Computed ionisation energy and band gap of films with (110) faces

The table lists 8 films with (110) faces. For each, the ionisation energy and band gap come from HSE06 calculations run in Quantum ESPRESSO. Structure relaxation was done earlier, with r2SCAN.

| crystal | crystal structure | film | ionisation energy (eV) | band gap (eV) |
|---|---|---|---|---|
| LiCl(110) | rock salt | 7.2 Å | 7.690 | 6.27 |
| LaVO4(110) | I4_1/amd | 7.9 Å | 8.127 | 4.37 |
| NaHS(110) | P2_1/m | 8.7 Å | 5.733 | 4.25 |
| Ba2S3(110) | I4_1md | 8.3 Å | 5.020 | 3.17 |
| SrH2(110) | fluorite | 8.3 Å | 3.986 | 2.61 |
| Si(110) | Ia-3 | 7.0 Å, H-capped | 5.099 | 1.80 |
| BP(110) | zinc blende | 16.0 Å | 5.994 | 1.20 |
| NbN(110) | I4_1md | 6.1 Å | 3.036 | 0.65 |

On the whole, the band gap is larger where the ionisation energy is higher. An exception is BP(110): its ionisation energy is higher than that of Ba2S3(110) (5.994 eV against 5.020 eV), yet its band gap is smaller (1.20 eV against 3.17 eV). Of the crystals in the table, LiCl(110) has the largest band gap, 6.27 eV, and NbN(110) the smallest band gap, 0.65 eV.